This page collects 20 crystals that contain arsenic together with their mean nearest-neighbour distance and density of states near the Fermi level, which we calculated with PBEsol using VASP 6.6.1. While the other values are calculated, the mean atomic mass is read off from the composition given by the formula.

```
crystal         structure  mean nearest-neighbour distance (Å)  mean atomic mass (u)  DOS within 0.2 eV of the Fermi level (states/eV per atom)
InAs3Se2O4           Amm2                                2.213                    56                                                       0.09
AlIn3AsN3              Pm                                2.091                    61                                                       0.16
Ba2VAsN4             P4mm                                2.102                    57                                                       0.18
Zn6As3P              R-3m                                2.464                    65                                                       0.19
In2AsN               P3m1                                2.290                    80                                                       0.20
InB2AsP2             P3m1                                2.094                    46                                                       0.21
Ga4SbAsN2            P3m1                                2.184                    63                                                       0.22
Au2As         cubic Laves                                2.869                   156                                                       0.25
Al4SbAsN2           P-42m                                2.102                    42                                                       0.27
LaZn2GaAs          P4/nmm                                2.640                    83                                                       0.28
TaNb3Bi2As2            Cm                                2.655                   128                                                       0.29
Mg4AuAs3            P-6m2                                2.698                    65                                                       0.30
Hf5As4C              R-3m                                2.569                   120                                                       0.38
Sr2Ti2As2OF2       I4/mmm                                2.356                    53                                                       0.42
KCo2SbAs             I4mm                                2.519                    71                                                       0.45
NbAs2              I4/mmm                                2.751                    81                                                       0.46
LaRu3As2           P6/mmm                                2.602                    99                                                       0.66
Fe6GeAs              R-3m                                2.417                    60                                                       0.73
Mn3As2               C2/m                                2.416                    63                                                       0.87
Zr3As            P6_3/mmc                                2.972                    87                                                       1.06
```

The mean nearest-neighbour distance ranges from 2.091 Å for AlIn3AsN3 up to 2.972 Å for Zr3As. As a rule of thumb for this table, a higher mean atomic mass goes along with a larger mean nearest-neighbour distance, though not in every case. One exception to this is AlIn3AsN3, which has a higher mean atomic mass than Sr2Ti2As2OF2 (61 u against 53 u), yet its mean nearest-neighbour distance of 2.091 Å is smaller than the 2.356 Å of Sr2Ti2As2OF2. Likewise, Hf5As4C has a higher mean atomic mass than Mg4AuAs3, with 120 u against 65 u, and still its mean nearest-neighbour distance of 2.569 Å is smaller than the 2.698 Å found for Mg4AuAs3. Not every crystal here is necessarily one that can be made. Calculations of this kind do not settle that question, and some entries exist only on paper.